## Maximum zone-centre phonon frequency without LO shift, effective electron mass, density and band gap for crystals of space group C2

For 9 crystals of space group C2, maximum zone-centre phonon frequency without LO shift, effective electron mass, density and band gap were calculated with PBEsol, using the unnamed code.

```
crystal      max. phonon at Γ, no LO shift (cm⁻¹)  electron mass (mₑ)  density (g/cm³)  band gap (eV)
Mg2Cd2Te3Se                                272.10                0.13              4.8           1.37
Si3Ge3N8                                   910.95                0.37              4.7           2.91
ZnSi2GeO7                                 1043.52                0.38              4.5           3.59
LuYSi2O7                                  1062.40                0.49              5.1           4.73
Ge3CO8                                    1065.70                0.49              4.0           3.41
Si3GeO8                                   1156.53                0.60              2.7           4.76
Si2GeSnO8                                 1069.65                0.60              3.4           3.40
GaPSe2S2                                   525.25                0.64              3.8           1.52
CsCuH2O2                                  3587.95                0.68              3.6           2.34
```

The density is highest for LuYSi2O7, at 5.1 g/cm³, and lowest for Si3GeO8, at 2.7 g/cm³. Where the effective electron mass is larger, the density is usually lower. An exception: LuYSi2O7 has a larger effective electron mass than Si3Ge3N8 (0.49 mₑ against 0.37 mₑ), while its density is higher (5.1 g/cm³ against 4.7 g/cm³).

Band gaps calculated with PBEsol usually fall below measured values.